Band gap and volume per atom of crystals of space group P6_3/mmc that contain fluorine

The table lists the band gap and volume per atom of 11 crystals of space group P6_3/mmc that contain fluorine, calculated with PBEsol in VASP 6.6.1.

```
crystal,band gap (eV),volume per atom (Å³)
SnClF,2.104,31.07
SrIF,3.611,25.41
MgBrF,3.855,22.97
SrBrF,4.830,22.30
ZrClF,0.000,22.19
SrClF,5.402,20.24
TiClF,0.000,19.19
AgF,0.000,17.47
RbMgF3,6.874,13.88
CuF,0.000,13.40
BiF3,5.219,12.79
```

Volume per atom and band gap do not appear to be linked in any clear way here. Down the group, the band gap decreases steadily: SrClF 5.402 eV, SrBrF 4.830 eV, SrIF 3.611 eV.